Using UPET at the PET-OMat-S level, we computed the change in volume per atom and distance to the site's neighbours of 8 point defects in crystals that contain lanthanum. The table collects these results.

| crystal | crystal structure | defect | change in volume (%) | mean distance to neighbours (Å) |
|---|---|---|---|---|
| LaTeF | P4/nmm | As-doped, cell of 24 atoms | -1.3 | 3.4513 |
| La3Sn7 | Cmmm | 7.14% In | -0.1 | 3.3552 |
| La2H5 | I4_1/amd | 5% F | 0.4 | 2.6502 |
| LaNbO4 | I4_1/a | Ca-doped, cell of 24 atoms | -1.2 | 2.5148 |
| LaRuSi | P4/nmm | Fe-doped, cell of 24 atoms | -0.8 | 2.3678 |
| LaCo2P2 | I4/mmm | 25% Ni | 0.5 | 2.2460 |
| KLaO2 | R-3m | 14.3% Zr | -3.3 | 2.1801 |
| LaCrO3 | R-3c | Co-doped, cell of 40 atoms | -1.0 | 1.9643 |

The distance to the site's neighbours is largest for As-doped LaTeF, at 3.4513 Å, and smallest for Co-doped LaCrO3, at 1.9643 Å. Knowing the change in volume per atom of a crystal here tells us little about its distance to the site's neighbours. If we take only the 3 crystals that contain oxygen, we find a mean distance to the site's neighbours of 2.2197 Å, compared with 2.8141 Å for all others.